For 16 zirconium vacancies in crystals that contain nitrogen, we calculated the density of states near the Fermi level, outward shift of the neighbours and defect formation energy with PBE, using VASP 6.6.1, and gathered the results in the table.

```json
[
  {"crystal": "ZrHfTiN3", "crystal structure": "I4mm", "defect": "Zr vacancy, cell of 29 atoms", "DOS within 0.4 eV of the Fermi level (states/eV per atom)": 0.30, "mean outward shift of neighbours (Å)": 0.074, "defect formation energy (eV)": 2.637},
  {"crystal": "ZrMoN2", "crystal structure": "P-6m2", "defect": "Zr vacancy, cell of 31 atoms", "DOS within 0.4 eV of the Fermi level (states/eV per atom)": 0.50, "mean outward shift of neighbours (Å)": -0.041, "defect formation energy (eV)": 3.301},
  {"crystal": "Zr4HfN5", "crystal structure": "R-3m", "defect": "Zr vacancy (site 1 of 2), cell of 29 atoms", "DOS within 0.4 eV of the Fermi level (states/eV per atom)": 0.28, "mean outward shift of neighbours (Å)": 0.089, "defect formation energy (eV)": 3.038},
  {"crystal": "Zr4HfC2N3", "crystal structure": "R-3m", "defect": "Zr vacancy (site 2 of 2), cell of 29 atoms", "DOS within 0.4 eV of the Fermi level (states/eV per atom)": 0.23, "mean outward shift of neighbours (Å)": 0.123, "defect formation energy (eV)": 5.673},
  {"crystal": "ZrHf2CN2", "crystal structure": "P-3m1", "defect": "Zr vacancy, cell of 23 atoms", "DOS within 0.4 eV of the Fermi level (states/eV per atom)": 0.18, "mean outward shift of neighbours (Å)": 0.094, "defect formation energy (eV)": 2.921},
  {"crystal": "Zr3TiN4", "crystal structure": "Pm-3m", "defect": "Zr vacancy, cell of 31 atoms", "DOS within 0.4 eV of the Fermi level (states/eV per atom)": 0.38, "mean outward shift of neighbours (Å)": 0.038, "defect formation energy (eV)": 3.384},
  {"crystal": "ZrTi2N3", "crystal structure": "P-3m1", "defect": "Zr vacancy, cell of 23 atoms", "DOS within 0.4 eV of the Fermi level (states/eV per atom)": 0.37, "mean outward shift of neighbours (Å)": 0.047, "defect formation energy (eV)": 2.640},
  {"crystal": "ZrHf2C2N", "crystal structure": "P3m1", "defect": "Zr vacancy, +2.4% biaxial strain in the (0001) plane, cell of 23 atoms", "DOS within 0.4 eV of the Fermi level (states/eV per atom)": 0.24, "mean outward shift of neighbours (Å)": 0.109, "defect formation energy (eV)": 6.518},
  {"crystal": "ZrTiNbN3", "crystal structure": "Imm2", "defect": "Zr vacancy, cell of 29 atoms", "DOS within 0.4 eV of the Fermi level (states/eV per atom)": 0.38, "mean outward shift of neighbours (Å)": 0.027, "defect formation energy (eV)": 2.336},
  {"crystal": "ZrTiN2", "crystal structure": "R-3m", "defect": "Zr vacancy, cell of 27 atoms", "DOS within 0.4 eV of the Fermi level (states/eV per atom)": 0.31, "mean outward shift of neighbours (Å)": 0.042, "defect formation energy (eV)": 2.327},
  {"crystal": "Zr3AlN", "crystal structure": "Cmcm", "defect": "Zr vacancy (15-fold site), cell of 29 atoms", "DOS within 0.4 eV of the Fermi level (states/eV per atom)": 0.64, "mean outward shift of neighbours (Å)": 0.138, "defect formation energy (eV)": 3.489},
  {"crystal": "ZrHfCN", "crystal structure": "R3m", "defect": "Zr vacancy, cell of 27 atoms", "DOS within 0.4 eV of the Fermi level (states/eV per atom)": 0.17, "mean outward shift of neighbours (Å)": 0.110, "defect formation energy (eV)": 5.119},
  {"crystal": "Zr2AlN", "crystal structure": "P6_3/mmc", "defect": "Zr vacancy, cell of 31 atoms", "DOS within 0.4 eV of the Fermi level (states/eV per atom)": 0.39, "mean outward shift of neighbours (Å)": 0.107, "defect formation energy (eV)": 3.455},
  {"crystal": "ZrHfN2", "crystal structure": "I4_1/amd", "defect": "Zr vacancy, cell of 31 atoms", "DOS within 0.4 eV of the Fermi level (states/eV per atom)": 0.27, "mean outward shift of neighbours (Å)": 0.055, "defect formation energy (eV)": 2.366},
  {"crystal": "Zr5HfN6", "crystal structure": "P-6m2", "defect": "Zr vacancy (site 1 of 3), cell of 35 atoms", "DOS within 0.4 eV of the Fermi level (states/eV per atom)": 0.27, "mean outward shift of neighbours (Å)": 0.125, "defect formation energy (eV)": 3.919},
  {"crystal": "Zr2HfTiN4", "crystal structure": "Pmm2", "defect": "Zr vacancy (site 1 of 2), cell of 31 atoms", "DOS within 0.4 eV of the Fermi level (states/eV per atom)": 0.31, "mean outward shift of neighbours (Å)": 0.075, "defect formation energy (eV)": 4.531}
]
```

Crystals with a higher defect formation energy tend to have a larger outward shift of the neighbours as well, though not in every case. The trend does not hold for the Zr vacancy in ZrMoN2 and the Zr vacancy in ZrHfN2. With 3.301 eV against 2.366 eV, the Zr vacancy in ZrMoN2 is the one whose defect formation energy is higher, but its outward shift of the neighbours is smaller (-0.041 Å against 0.055 Å).

All defects are taken as neutral. Their energies assume that atoms are exchanged with the pure elements.